## Results for crystals of space group P4/mmm that contain oxygen: formation energy, density and volume per atom

This table collects 8 crystals of space group P4/mmm that contain oxygen. Their formation energy, density and volume per atom were calculated with GPAW at the PBEsol level. Unlike the other columns, the mean atomic mass is worked out from the formula alone.

| crystal | mean atomic mass (u) | formation energy (eV/atom) | density (g/cm³) | volume per atom (Å³) |
|---|---|---|---|---|
| MoTe3O12 | 41.92 | -1.0763 | 5.2 | 13.4 |
| SrTi2PbO6 | 48.65 | -2.7903 | 6.7 | 12.0 |
| ZnCdO2 | 52.45 | -1.1045 | 7.6 | 11.5 |
| Sr2ScBiO6 | 52.52 | -2.4235 | 6.2 | 14.0 |
| Re3MoO12 | 52.91 | -1.7853 | 6.7 | 13.2 |
| Ba2GePbO6 | 65.05 | -1.9687 | 7.7 | 14.0 |
| BaHfSO2 | 75.98 | -2.7530 | 7.1 | 17.9 |
| SrCa2PbO | 78.20 | -1.5703 | 5.4 | 23.8 |

As a rule of thumb for this set, the larger the volume per atom, the higher the mean atomic mass, with some exceptions. The trend does not hold for MoTe3O12 and ZnCdO2. MoTe3O12 has a larger volume per atom than ZnCdO2 (13.4 Å³ and 11.5 Å³). Its mean atomic mass of 41.92 u is still lower than the 52.45 u of ZnCdO2.